### Calculated lattice parameter b and volume per atom for crystals of space group C2/m that contain rhenium

The following values of lattice parameter b and volume per atom were obtained by calculation for 7 crystals of space group C2/m that contain rhenium. All calculations used r2SCAN as implemented in VASP.

```
crystal  b (Å)  volume per atom (Å³)
TiNbRe2   8.77                15.593
HfNbRe2   8.90                16.623
NbRe2Mo   8.92                15.659
TaNbRe2   8.93                16.146
ReW7      8.95                15.827
ZrNbRe2   9.00                16.773
Na5ReO6   9.67                11.807
```

The largest lattice parameter b in the table is that of Na5ReO6, at 9.67 Å, and the smallest is that of TiNbRe2, at 8.77 Å. No clear connection between the lattice parameter b and the volume per atom is apparent in these data.